The substitution energy and density of states near the Fermi level of point defects in crystals that contain selenium from calculation

This table holds calculated substitution energy and density of states near the Fermi level for 12 point defects in crystals that contain selenium. The calculations used PBEsol and were run in VASP.

| crystal | crystal structure | defect | substitution energy (eV) | DOS within 0.4 eV of the Fermi level (states/eV per atom) |
|---|---|---|---|---|
| PdTeSe | P3m1 | C-doped, cell of 27 atoms | 4.6 | 0.44 |
| Mg2Mn3AlSe8 | R-3m | Ga-doped, cell of 28 atoms | 1.2 | 0.42 |
| CaPd5Se | P4/mmm | Zn-doped, cell of 28 atoms | 0.8 | 0.36 |
| Cd2SnSeS2 | I4mm | Ag-doped, cell of 30 atoms | 0.5 | 0.18 |
| CuRh2Se4 | spinel | I-doped, cell of 28 atoms | 0.3 | 0.42 |
| Mg2CdSnSe4 | P4/mmm | In-doped, cell of 32 atoms | 0.2 | 0.11 |
| PdSe2 | Pa-3 | Pt-doped, cell of 24 atoms | 0.2 | 0.57 |
| Bi2SbSe3 | P-3m1 | Ge-doped, cell of 24 atoms | 0.0 | 0.50 |
| Ni4As3Se5 | R3 | Pd-doped, cell of 24 atoms | -0.1 | 0.53 |
| TiPtTeSe3 | – | I-doped, sheet, cell of 36 atoms | -0.2 | 0.23 |
| Cu3AsSe4 | I-42m | Mg-doped, cell of 32 atoms | -1.5 | 0.39 |
| RbSr3AsSe2 | P4/mmm | Te-doped, cell of 28 atoms | -1.5 | 0.23 |

The 3 crystals that contain palladium have a mean substitution energy of 1.9 eV, the others a mean of -0.1 eV. There is no clear trend linking the substitution energy to the density of states near the Fermi level in these results. The defects are neutral, and their energies are for atoms exchanged with the pure elements.